**Elastic constant C44, elastic constant C13 and density for a set of crystals of space group I-4m2**

Listed are 20 crystals of space group I-4m2 together with their elastic constant C44, elastic constant C13 and density. The numbers come from calculations with SevenNet-l3i5, run in SevenNet.

| crystal | C44 (GPa) | C13 (GPa) | density (g/cm³) |
|---|---|---|---|
| VCoB2 | 120.99 | 173.29 | 6.44 |
| AlCoNiCu | 98.75 | 173.47 | 7.47 |
| LuTaSi2O8 | 91.93 | 142.07 | 6.79 |
| LuNbSi2O8 | 85.26 | 144.48 | 5.63 |
| YTaSi2O8 | 83.25 | 133.10 | 5.55 |
| TiSi2SnO8 | 61.82 | 155.13 | 4.64 |
| NdFeCoGe2 | 56.85 | 95.00 | 8.01 |
| GdNiRuSi2 | 56.41 | 108.34 | 7.68 |
| GdFeCoGe2 | 54.76 | 98.38 | 8.54 |
| Hf2SiSnO8 | 46.74 | 130.17 | 7.17 |
| HfGeO4 | 44.37 | 130.25 | 6.90 |
| LaNbSi2O8 | 38.47 | 120.30 | 4.74 |
| TaVO4 | 35.36 | 96.88 | 6.41 |
| Al3SbAs2 | 32.97 | 47.00 | 3.75 |
| TiIrO4 | 25.52 | 118.97 | 6.85 |
| GaCu2IN2 | 22.41 | 83.06 | 6.91 |
| MgHg2Te2Se | 17.83 | 31.18 | 6.16 |
| Hg5Te4Se | 17.50 | 30.72 | 7.41 |
| AlCuAg2 | 16.19 | 90.44 | 8.12 |
| LaTi2TaO8 | 4.89 | 103.50 | 5.61 |

Looking down the table, you will see that a higher elastic constant C44 mostly comes with a higher elastic constant C13, although not in every case. LaTi2TaO8 runs against this trend. Its elastic constant C13 is higher than that of Al3SbAs2 (103.50 GPa against 47.00 GPa), yet its elastic constant C44 is lower (4.89 GPa against 32.97 GPa). The elastic constant C13 spans a range from 30.72 GPa for Hg5Te4Se up to 173.47 GPa for AlCoNiCu, which mark the lowest and highest values in the set.